Using GPAW with LDA+U, the maximum atomic spin moments were calculated for 6 crystals that contain chromium, and the results are gathered in the table. The structures used here come from a prior relaxation with r2SCAN. The mean atomic mass in the table requires no calculation, since it follows from the formula.

| crystal | max. spin moment of an atom (μB) | mean atomic mass (u) |
|---|---|---|
| CrBO3 (R-3c) | 2.848 | 22.2 |
| Sr2CrSnO6 (Fm-3m) | 2.435 | 44.2 |
| Sr2CrPbO6 (Fm-3m) | 2.406 | 53.0 |
| CrO (P4_2/mmc) | 3.382 | 34.0 |
| YCrO3 (Pnma) | 2.792 | 37.8 |
| NbCrO4 (I-4m2) | 2.823 | 34.8 |

The largest maximum atomic spin moment in the table belongs to CrO (3.382 μB), and the smallest to Sr2CrPbO6 (2.406 μB). The maximum atomic spin moment and the mean atomic mass tend to run counter to each other, with a larger maximum atomic spin moment generally accompanied by a lower mean atomic mass. Still, there are departures from the trend, such as CrO and CrBO3. Here CrO has the larger maximum atomic spin moment, at 3.382 μB against 2.848 μB, while its mean atomic mass is higher, at 34.0 u against 22.2 u. CrBO3 and NbCrO4 have nearly the same maximum atomic spin moment (2.848 μB and 2.823 μB), yet their mean atomic mass values differ clearly, at 22.2 u and 34.8 u.